Below are calculated values for 6 crystals that contain chromium. The table gives the density of states near the Fermi level and net spin moment per atom, computed with revPBE in SIESTA 5.4.2.

| crystal | structure | DOS within 0.2 eV of the Fermi level (states/eV per atom) | net moment per atom (μB) |
|---|---|---|---|
| CrWSiN | Pmm2 | 0.51 | 0.3 |
| CaLu2CrO6 | R-3 | 0.54 | 0.2 |
| NbCr3N4 | P4/mmm | 0.40 | 1.0 |
| TaCrC2 | P4/mmm | 0.41 | 0.6 |
| TiCrCN | R3m | 0.55 | 0.6 |
| CaLa2CrO6 | R-3 | 0.59 | 0.2 |

As a tendency, the net spin moment per atom is smaller in crystals whose density of states near the Fermi level is higher. An exception to the trend: TiCrCN has a higher density of states near the Fermi level than CrWSiN (0.55 states/eV per atom against 0.51 states/eV per atom), but a larger net spin moment per atom (0.6 μB against 0.3 μB). The 3 crystals that contain nitrogen have a mean net spin moment per atom of 0.6 μB. The others have a mean of 0.3 μB.